The table lists the electron affinity, band gap and ionisation energy of 11 films that contain arsenic. All values were calculated with PBE in GPAW 26.7.0 with local orbitals. Structures were not relaxed in this step. They had been relaxed beforehand with PBEsol.

| crystal | crystal structure | film | electron affinity (eV) | band gap (eV) | ionisation energy (eV) |
|---|---|---|---|---|---|
| Ga2AsP(11-20) | R3m | 3.9 Å | 3.5 | 1.76 | 5.28 |
| In3SbAs2(11-20) | P3m1 | 6.6 Å | 4.3 | 0.36 | 4.68 |
| GaInAsN(11-20) | P3m1 | 3.8 Å | 3.2 | 1.98 | 5.21 |
| CdSnAs2(110) | I-42d | 8.6 Å | 4.2 | 0.65 | 4.84 |
| Ga3As2P(100) | Imm2 | 3.9 Å | 3.5 | 1.72 | 5.20 |
| Al2GaAsP2(010) | Imm2 | 5.9 Å | 4.9 | 0.28 | 5.16 |
| Al3Ga2As2P3(010) | Cm | 7.8 Å | 4.1 | 1.23 | 5.34 |
| Cd2AsI(11-20) | R3m | 6.7 Å | 3.7 | 1.47 | 5.19 |
| CdGeAsP(11-20) | R3m | 4.1 Å | 4.2 | 1.17 | 5.36 |
| Al3SbAs2(100) | Imm2 | 4.1 Å | 3.5 | 1.78 | 5.27 |
| Ga2SbAs(10-10) | – | 8 Å, As at the surface | 4.2 | 0.78 | 5.01 |

Al2GaAsP2(010) has the largest electron affinity of the table, 4.9 eV. GaInAsN(11-20) has the smallest, 3.2 eV. The table shows a tendency. A larger electron affinity usually comes with a smaller band gap.